### Results for crystals of two elements: mean nearest-neighbour distance and density

This table gives the mean nearest-neighbour distance and density of 11 crystals of two elements as calculated with PBEsol+SOC in the unnamed code. Unlike the other columns, the mean atomic mass needs no calculation. It is fixed by the chemical formula.

```
crystal   structure  mean nearest-neighbour distance (Å)  mean atomic mass (u)  density (g/cm³)
CaB6          Pm-3m                                 1.86                 14.99            2.479
Mg3As2        P-3m1                                 2.66                 44.55            3.523
YB6           Pm-3m                                 1.82                 21.97            3.773
LaB6          Pm-3m                                 1.85                 29.11            4.804
Li3Bi         Fm-3m                                 2.88                 57.45            5.178
Mg3Bi2        P-3m1                                 2.96                 98.17            5.877
GeTe      rock salt                                 2.95                100.11            6.455
SnTe      rock salt                                 3.14                123.16            6.577
BaSn3    Cu3Au type                                 3.45                123.37            7.049
ZnTe      rock salt                                 2.83                 96.49            7.057
TlAs      CsCl type                                 3.11                139.65           10.053
```

Of all crystals in the table, BaSn3 has the largest mean nearest-neighbour distance, at 3.45 Å, and YB6 the smallest, at 1.82 Å. Crystals with a higher mean atomic mass tend to have a larger mean nearest-neighbour distance as well. The mean atomic mass of YB6 is higher than that of CaB6, 21.97 u compared with 14.99 u, and still its mean nearest-neighbour distance is smaller: 1.82 Å for YB6, 1.86 Å for CaB6.